Take 13 point defects in crystals that contain oxygen. Their change in volume per atom and maximum atomic spin moment, as listed below, were obtained from r2SCAN+rVV10 calculations in the unnamed plane-wave code.

| crystal | crystal structure | defect | change in volume (%) | max. spin moment of an atom (μB) |
|---|---|---|---|---|
| BaO2 | I4/mmm | B-doped, cell of 24 atoms | 3.555 | 0.08 |
| YCuO2 | R-3m | Cd-doped, cell of 28 atoms | 0.991 | 0.12 |
| ZrSiO4 | I4_1/a | Sb-doped, cell of 48 atoms | 2.899 | 0.18 |
| HfSiO4 | I4_1/amd | Zn-doped, cell of 48 atoms | 1.486 | 0.32 |
| PbSeO3 | P2_1/m | Au-doped, cell of 30 atoms | 0.236 | 0.47 |
| CrO3 | Ama2 | 4.17% N | -0.291 | 0.54 |
| TaNbO5 | Pm | N-doped, cell of 28 atoms | -0.057 | 0.63 |
| LaAlO3 | R-3c | Ti-doped, cell of 40 atoms | 1.959 | 0.65 |
| GaInO3 | P6_3/mmc | Ni-doped, cell of 40 atoms | -0.379 | 0.79 |
| MoO3 | Pnma | 25% Li | 2.936 | 0.82 |
| NiMoO4 | P2/c | Cu-doped, cell of 24 atoms | 0.468 | 1.64 |
| GeNi2O4 | spinel | H-doped, cell of 28 atoms | 0.186 | 1.68 |
| NiO | rock salt | 6.25% Au | 2.714 | 1.70 |

Sorting by change in volume per atom does not sort the maximum atomic spin moment. The two look unrelated in this set of crystals. Group the crystals. The 3 that contain nickel have a mean maximum atomic spin moment of 1.67 μB. The remaining ones have a mean of 0.46 μB.